Computed values of density and volume per atom for crystals of space group P4/mmm

This table records the density and volume per atom calculated for 12 crystals of space group P4/mmm. SevenNet was used with SevenNet-l3i5 throughout. The column of mean atomic mass was derived from the formulas alone.

```
crystal     mean atomic mass (u)  density (g/cm³)  volume per atom (Å³)
ScZnAu6                    161.5             14.9                 18.00
AgPt                       151.5             15.0                 16.80
AgAu2N                     129.0             10.7                 19.93
Sr2TiNbSe6                  79.0              5.0                 26.42
NaLaPb2O6                   67.2              7.2                 15.49
WMoSi4                      65.4              8.0                 13.64
FeCu                        59.7              8.3                 11.92
Ti2SnPbO6                   51.8              6.9                 12.46
Sr2HfMnO6                   50.5              6.4                 13.13
SrCuO2                      45.8              5.6                 13.56
Sr2MgZnF8                   34.7              4.2                 13.67
LiScCu2O4                   30.4              4.9                 10.39
```

The mean atomic mass tended to follow the volume per atom. Crystals whose volume per atom was larger generally showed a higher mean atomic mass. Sr2MgZnF8 and FeCu went against this. With a volume per atom of 13.67 Å³, Sr2MgZnF8 exceeded FeCu, at 11.92 Å³, yet the mean atomic mass of Sr2MgZnF8 was 34.7 u and thus lower than the 59.7 u of FeCu. The values for Sr2TiNbSe6 and ScZnAu6 did not follow the tendency either. The volume per atom was 26.42 Å³ for Sr2TiNbSe6 and 18.00 Å³ for ScZnAu6, so it was larger for Sr2TiNbSe6, and yet the mean atomic mass of Sr2TiNbSe6, at 79.0 u, was lower than the 161.5 u of ScZnAu6. The largest volume per atom in the table, 26.42 Å³, was found for Sr2TiNbSe6. The smallest, 10.39 Å³, was found for LiScCu2O4. Averaged over the 3 crystals that contain copper, the volume per atom was 11.96 Å³. For the rest it was 16.62 Å³.